**Table of change in volume per atom and distance to the site's neighbours for carbon-doped crystals**

For 11 carbon-doped crystals, the change in volume per atom and distance to the site's neighbours were calculated with PBEsol using Quantum ESPRESSO, and the results are collected below.

```
crystal	crystal structure	defect	change in volume (%)	mean distance to neighbours (Å)
In5As3P2	R3m	C-doped, cell of 30 atoms	-3.3	2.2244
Al2AsP	P3m1	C-doped, cell of 48 atoms	-2.3	2.0243
LaB6	Pm-3m	C-doped, cell of 28 atoms	-1.2	1.6758
Cu3NF3	Pm-3m	C-doped, cell of 28 atoms	0.2	2.0151
Ti2TaWN4	P3m1	C-doped, cell of 32 atoms	0.4	2.1700
Al2GaIn3N6	P3m1	C-doped, cell of 36 atoms	0.5	2.0668
InN	rock salt	C-doped, cell of 32 atoms	0.6	2.3205
YSc2InN4	Pmmm	C-doped, cell of 32 atoms	0.6	2.3217
V3Ga3N8	P-6	C-doped, cell of 28 atoms	0.6	1.9045
YN	rock salt	C-doped, cell of 32 atoms	0.7	2.4582
CaN2	I4/mmm	C-doped, cell of 24 atoms	1.3	1.2171
```

C-doped CaN2 has the largest change in volume per atom in the table, at 1.3 %, and C-doped In5As3P2 the smallest, at −3.3 %. Sorting the crystals by distance to the site's neighbours does not bring any clear order into the change in volume per atom. On average, the change in volume per atom comes to 0.6 % for the 8 crystals that contain nitrogen and to −2.3 % for the remaining ones.